**A comparison of maximum atomic spin moment and gap between filled and empty levels for point defects in crystals that contain phosphorus**

Using PBEsol in Quantum ESPRESSO, the maximum atomic spin moment and gap between filled and empty levels were calculated for 7 point defects in crystals that contain phosphorus, and these values make up the table below.

```
crystal,crystal structure,defect,max. spin moment of an atom (μB),gap between filled and empty levels (eV)
AgPS3,C2/m,"P interstitial, cell of 31 atoms",0.134,0.12
AlGa2AsP2,Imm2,"Ga vacancy (next to 4 P), cell of 29 atoms",0.083,0.00
GaAlP2,R3m,"Ga-on-P antisite (next to 3 Al and 1 Ga), cell of 28 atoms",0.189,0.00
Al2AsP,R3m,"As vacancy, +4.5% biaxial strain in the (0001) plane, cell of 27 atoms",0.056,0.00
BaSrPI,R3m,"Ba vacancy, cell of 27 atoms",0.344,0.22
CuPN2,I-42d,"Pd-doped, cell of 64 atoms",0.450,0.30
Sc3PO7,R3m,14.3% F,0.149,0.02
```

There is a tendency in the table for a larger gap between filled and empty levels to go together with a larger maximum atomic spin moment, even if not every crystal fits it. An example that breaks the trend is the P interstitial in AgPS3, whose gap between filled and empty levels of 0.12 eV is larger than the 0.00 eV of the Ga-on-P antisite in GaAlP2, but whose maximum atomic spin moment of 0.134 μB is smaller than the 0.189 μB of the Ga-on-P antisite in GaAlP2. Taking only the 3 crystals that contain aluminium, the mean gap between filled and empty levels is 0.00 eV, while for the remaining crystals it is 0.17 eV.